Results for crystals of space group P-3m1: minimum optical phonon frequency, maximum zone-centre phonon frequency without LO shift and net spin moment per atom

Entries: 6 crystals of space group P-3m1. Columns: minimum optical phonon frequency, maximum zone-centre phonon frequency without LO shift and net spin moment per atom, as calculated with PBEsol in VASP.

| crystal | min. optical phonon at Γ (cm⁻¹) | max. phonon at Γ, no LO shift (cm⁻¹) | net moment per atom (μB) |
|---|---|---|---|
| CrFeSe2 | 105.61 | 217.3 | 0.00 |
| MnCoS2 | 127.44 | 324.0 | 0.55 |
| Ni2Pt | 96.04 | 278.0 | 0.56 |
| MgNi2O3 | 162.13 | 530.7 | 0.67 |
| Li2MnO2 | 159.71 | 571.4 | 1.00 |
| Gd2SeO2 | 104.27 | 432.5 | 2.80 |

Gd2SeO2 has the largest net spin moment per atom (2.80 μB), CrFeSe2 the smallest (0.00 μB). In most cases a higher maximum zone-centre phonon frequency without LO shift comes with a larger net spin moment per atom. MnCoS2 and Ni2Pt run against this: MnCoS2 has the higher maximum zone-centre phonon frequency without LO shift (324.0 cm⁻¹ against 278.0 cm⁻¹), yet its net spin moment per atom is smaller, 0.55 μB against 0.56 μB.